The table lists 13 films that contain magnesium with their surface energy, ionisation energy, band gap and electron affinity. Every value comes from my r2SCAN calculations in GPAW.

| crystal | crystal structure | film | surface energy (J/m²) | ionisation energy (eV) | band gap (eV) | electron affinity (eV) |
|---|---|---|---|---|---|---|
| MgPbS2(010) | Pmmn | 14.2 Å | 0.220 | 4.734 | 1.631 | 3.1 |
| MgSe(110) | zinc blende | 10.5 Å | 0.545 | 6.384 | 3.331 | 3.1 |
| MgZn2Se3(11-20) | P3m1 | 4.1 Å | 0.369 | 6.176 | 3.012 | 3.2 |
| MgS(10-10) | P6_3mc | 10.4 Å | 0.993 | 4.471 | 0.908 | 3.6 |
| MgZnO2(10-10) | R-3m | 4.3 Å | 2.123 | 4.159 | 1.178 | 3.0 |
| MgSb2O6(100) | P4_2/mnm | 9.5 Å | 1.486 | 8.592 | 2.382 | 6.2 |
| MgS2(11-20) | R-3m | 7.9 Å | 0.655 | 5.413 | 1.545 | 3.9 |
| MgC2(001) | I4/mmm | 14.1 Å | 1.071 | 6.990 | 2.468 | 4.5 |
| MgTiO3(001) | C2/m | 6.4 Å | 0.644 | 7.098 | 3.536 | 3.6 |
| Mg3P2(111) | Pn-3m | 6.9 Å | 0.488 | 4.239 | 1.835 | 2.4 |
| MgSiAs2(110) | I-42d | 6.3 Å | 0.748 | 5.254 | 0.611 | 4.6 |
| MgCd3O4(010) | Amm2 | 12.9 Å | 0.870 | 5.577 | 0.788 | 4.8 |
| MgInBr3(001) | Pnma | 7.6 Å | 0.073 | 6.354 | 3.501 | 2.9 |

I see a general trend: a larger band gap usually comes with a higher ionisation energy. An exception I noticed is Mg3P2(111): its band gap of 1.835 eV is above the 0.788 eV of MgCd3O4(010), but its ionisation energy, 4.239 eV, is lower than the 5.577 eV I get for MgCd3O4(010). If I take only the 3 crystals that contain sulfur, the ionisation energy averages 4.873 eV. The others average 6.082 eV. I get the highest ionisation energy for MgSb2O6(100) (8.592 eV) and the lowest ionisation energy for MgZnO2(10-10) (4.159 eV).